**Computed density, mean nearest-neighbour distance and density of states near the Fermi level for crystals of space group C2/m that contain selenium**

For 6 crystals of space group C2/m that contain selenium, we calculated the density, mean nearest-neighbour distance and density of states near the Fermi level with PBEsol in GPAW 26.7.0, and the results are collected in the table below.

<table>
<tr><th>crystal</th><th>density (g/cm³)</th><th>mean nearest-neighbour distance (Å)</th><th>DOS within 0.2 eV of the Fermi level (states/eV per atom)</th></tr>
<tr><td>Ga2Sb2Te3Se3</td><td>6.208</td><td>2.718</td><td>0.266</td></tr>
<tr><td>Zn4Te2SeS</td><td>6.601</td><td>2.619</td><td>0.271</td></tr>
<tr><td>Cd4Te2SeS</td><td>7.119</td><td>2.806</td><td>0.285</td></tr>
<tr><td>PtGe3Te2Se2</td><td>7.843</td><td>2.712</td><td>0.429</td></tr>
<tr><td>Hg4Te2SeS</td><td>9.940</td><td>2.838</td><td>0.525</td></tr>
<tr><td>FeCo2Se4</td><td>7.549</td><td>2.349</td><td>0.677</td></tr>
</table>

A higher density is, for most entries, accompanied by a higher density of states near the Fermi level. One departure from this trend involves PtGe3Te2Se2 and FeCo2Se4: although the density of PtGe3Te2Se2 is higher (7.843 g/cm³ versus 7.549 g/cm³), its density of states near the Fermi level, 0.429 states/eV per atom, is lower than that of FeCo2Se4, 0.677 states/eV per atom.